Maximum gap near the Fermi level and distance to the site's neighbours of point defects in crystals that contain germanium

Here we look at 8 point defects in crystals that contain germanium. For each one, the maximum gap near the Fermi level and distance to the site's neighbours were computed with r2SCAN+SOC, using the unnamed plane-wave code, and the results are collected in the table.

| crystal | crystal structure | defect | max. gap near the Fermi level (eV) | mean distance to neighbours (Å) |
|---|---|---|---|---|
| ZnGeAs2 | I-42d | Te-doped, cell of 32 atoms | 0.385 | 2.679 |
| Cu2HgGeS4 | Pmn2_1 | In-doped, cell of 32 atoms | 0.395 | 2.456 |
| CdCu2GeS4 | Pmn2_1 | Bi-doped, cell of 32 atoms | 0.901 | 2.628 |
| Zn2GeSnN4 | Pc | Ga-doped, cell of 32 atoms | 1.242 | 1.935 |
| ZnGeP2 | I-42d | Ga-doped, cell of 40 atoms | 1.407 | 2.370 |
| MgGeP2 | I-42d | Si-doped, cell of 40 atoms | 1.720 | 2.257 |
| ZnGeO3 | R3c | In-doped, cell of 40 atoms | 2.404 | 2.117 |
| CaGe2O5 | P-1 | 5% Se | 2.802 | 2.351 |

Sort the rows by distance to the site's neighbours and the maximum gap near the Fermi level mostly drops as you go, so a larger distance to the site's neighbours usually means a smaller maximum gap near the Fermi level. Not every pair follows this rule. CaGe2O5 with 5% Se has a larger distance to the site's neighbours than Ga-doped Zn2GeSnN4 (2.351 Å against 1.935 Å), yet its maximum gap near the Fermi level is larger: 2.802 eV against 1.242 eV. Compare Ga-doped ZnGeP2 and CaGe2O5 with 5% Se. Their distance to the site's neighbours is almost identical (2.370 Å and 2.351 Å), while their maximum gap near the Fermi level differs clearly (1.407 eV and 2.802 eV). Start by finding the ends of the range. Te-doped ZnGeAs2 has the largest distance to the site's neighbours in the table, 2.679 Å, and Ga-doped Zn2GeSnN4 has the smallest distance to the site's neighbours, 1.935 Å.